For 12 crystals that contain boron, the formation energy and net spin moment per atom were calculated with PBEsol using VASP, and the values are given below. The mean atomic mass in the table is not a result of the calculations but follows from the formula. It is not shown by calculations of this kind whether all of these crystals can be made, and some of them exist only on paper.

| crystal | mean atomic mass (u) | formation energy (eV/atom) | net moment per atom (μB) |
|---|---|---|---|
| Mg4CoNiIr10B4 (P4/m) | 109.01 | -0.363 | 0.13 |
| GdAg3B (Pm-3m) | 98.33 | 0.089 | 1.43 |
| FeCo2Mo3B3 (Amm2) | 54.89 | -0.432 | 0.20 |
| Co3B (Pnma) | 46.90 | -0.223 | 0.84 |
| ZrFeBC (P4mm) | 42.47 | -0.422 | 0.23 |
| Mn5Fe5Si2B4 (Cm) | 40.83 | -0.449 | 1.05 |
| Co4B3 (C2/c) | 38.31 | -0.342 | 0.13 |
| Fe2CoNiB4 (Pmc2_1) | 34.07 | -0.437 | 0.15 |
| MnFe3B4 (Pm) | 33.21 | -0.481 | 0.67 |
| CrMoB4 (Immm) | 31.86 | -0.341 | 0.24 |
| GdB6 (Pm-3m) | 31.73 | -0.456 | 0.97 |
| LaGdB12 (Fm-3m) | 30.42 | -0.509 | 0.48 |

- In this set, the mean atomic mass and the net spin moment per atom appear to be unrelated.
- The mean atomic mass is nearly the same for CrMoB4 (31.86 u) and GdB6 (31.73 u), but the net spin moment per atom differs clearly: 0.24 μB against 0.97 μB.
- For the 3 entries that contain gadolinium, the mean net spin moment per atom comes to 0.96 μB. The other entries give a mean of 0.40 μB.